**Lattice parameter c and maximum zone-centre phonon frequency without LO shift for a set of crystals of the CdI2 type**

Please find below the lattice parameter c and maximum zone-centre phonon frequency without LO shift of 9 crystals of the CdI2 type, which I calculated with r2SCAN in the unnamed plane-wave code.

```
crystal   c (Å)  max. phonon at Γ, no LO shift (cm⁻¹)
Ta2B     5.0241                                   646
LiAu2    6.9040                                   405
BaSi2    5.3781                                   402
LiCu2    6.4301                                   396
LiAg2    6.9502                                   341
LiIn2    7.1807                                   312
WMo2     2.7344                                   242
In2Cu    6.3255                                   174
BaSn2    5.6204                                   156
```

In the table, Ta2B has the highest maximum zone-centre phonon frequency without LO shift and BaSn2 the lowest maximum zone-centre phonon frequency without LO shift, with values of 646 cm⁻¹ and 156 cm⁻¹ respectively. As far as this table shows, the maximum zone-centre phonon frequency without LO shift gives no clear indication of the lattice parameter c. The maximum zone-centre phonon frequency without LO shift shows no steady trend down the group in the series LiCu2 396 cm⁻¹, LiAg2 341 cm⁻¹, LiAu2 405 cm⁻¹.